The table lists substitution energy and gap between filled and empty levels for 9 sulfur-doped crystals that contain selenium, all calculated at the PBE+D3(BJ) level with VASP.

| crystal | crystal structure | defect | substitution energy (eV) | gap between filled and empty levels (eV) |
|---|---|---|---|---|
| ZrSn3Se8 | P-3m1 | S-doped, cell of 36 atoms | -0.20 | 0.05 |
| MnBi2Te2Se2 | Cm | S-doped, cell of 28 atoms | -0.09 | 0.63 |
| ZrHf2Se6 | P-3m1 | S-doped, cell of 36 atoms | -0.49 | 0.16 |
| Ga2TeSe | P-6m2 | S-doped, cell of 32 atoms | -0.85 | 0.36 |
| W3MoSe8 | Pmm2 | S-doped, cell of 24 atoms | -0.57 | 0.80 |
| Sb2TeSe | P3m1 | S-doped, cell of 48 atoms | -0.01 | 0.13 |
| GaIn3TeSe3 | P3m1 | S-doped, cell of 32 atoms | -0.19 | 0.28 |
| Se | P3_221 | S-doped, cell of 27 atoms | 0.02 | 0.45 |
| Ga2In2TeSe3 | P3m1 | S-doped, cell of 32 atoms | -0.23 | 0.19 |

Plotted against each other, gap between filled and empty levels and substitution energy show no clear pattern for these crystals. The substitution energy ranges from -0.85 eV for S-doped Ga2TeSe to 0.02 eV for S-doped Se.

The defects are neutral. Their energies are for atoms exchanged with the pure elements.